The following table gives the maximum atomic spin moment and gap between filled and empty levels of 6 point defects in crystals that contain oxygen. Every value in it was calculated with r2SCANh in the unnamed plane-wave code. These values rest on structures that had already been relaxed, using PBEsol rather than the present method.

| crystal | crystal structure | defect | max. spin moment of an atom (μB) | gap between filled and empty levels (eV) |
|---|---|---|---|---|
| GaIn3O6 | R3 | F interstitial, cell of 41 atoms | 0.1 | 0.00 |
| HfTiO4 | F-43m | Ga-doped, cell of 24 atoms | 0.1 | 0.00 |
| TiSiO4 | C2 | B-doped, cell of 36 atoms | 0.2 | 0.61 |
| ZrTiO4 | Pmc2_1 | Ti interstitial, cell of 25 atoms | 0.7 | 0.82 |
| ScTaPb2O6 | Amm2 | In-doped, cell of 40 atoms | 0.2 | 1.51 |
| TaNbO5 | P2/m | P-doped, cell of 28 atoms | 0.5 | 2.10 |

Where the maximum atomic spin moment is larger, the gap between filled and empty levels is mostly larger as well. Compare the Ti interstitial in ZrTiO4 and In-doped ScTaPb2O6. The maximum atomic spin moment is 0.7 μB for the Ti interstitial in ZrTiO4 and 0.2 μB for In-doped ScTaPb2O6, the gap between filled and empty levels 0.82 eV and 1.51 eV. Here the crystal with the larger maximum atomic spin moment has the smaller gap between filled and empty levels, contrary to the trend.